## Young's modulus and maximum zone-centre phonon frequency without LO shift of crystals that contain zinc

For 9 crystals that contain zinc, the table gives the Young's modulus and maximum zone-centre phonon frequency without LO shift as calculated with PET-MAD-S 1.6 in UPET 0.3.1.

| crystal | Young's modulus (GPa) | max. phonon at Γ, no LO shift (cm⁻¹) |
|---|---|---|
| ZnNi (CsCl type) | 107 | 252.7 |
| Zn4CdTe4S (Imm2) | 60 | 294.7 |
| ZnCuAu (Imma) | 80 | 328.8 |
| ZnGeAsP (R3m) | 99 | 374.0 |
| Zn5Te2Se3 (Imm2) | 70 | 226.2 |
| MgZn2BeS4 (R3m) | 85 | 612.2 |
| ZnCd3Te3Se (R3m) | 38 | 211.7 |
| CaZnCdSb2 (P3m1) | 55 | 171.1 |
| MgZn4S5 (I-4m2) | 81 | 404.0 |

A higher Young's modulus tends to go with a higher maximum zone-centre phonon frequency without LO shift. Not all crystals follow this. ZnNi has a higher Young's modulus than MgZn4S5 (107 GPa against 81 GPa) but a lower maximum zone-centre phonon frequency without LO shift (252.7 cm⁻¹ against 404.0 cm⁻¹). The Young's modulus averages 51 GPa among the 3 crystals that contain cadmium and 87 GPa among the rest. The highest Young's modulus belongs to ZnNi at 107 GPa, the lowest Young's modulus to ZnCd3Te3Se at 38 GPa.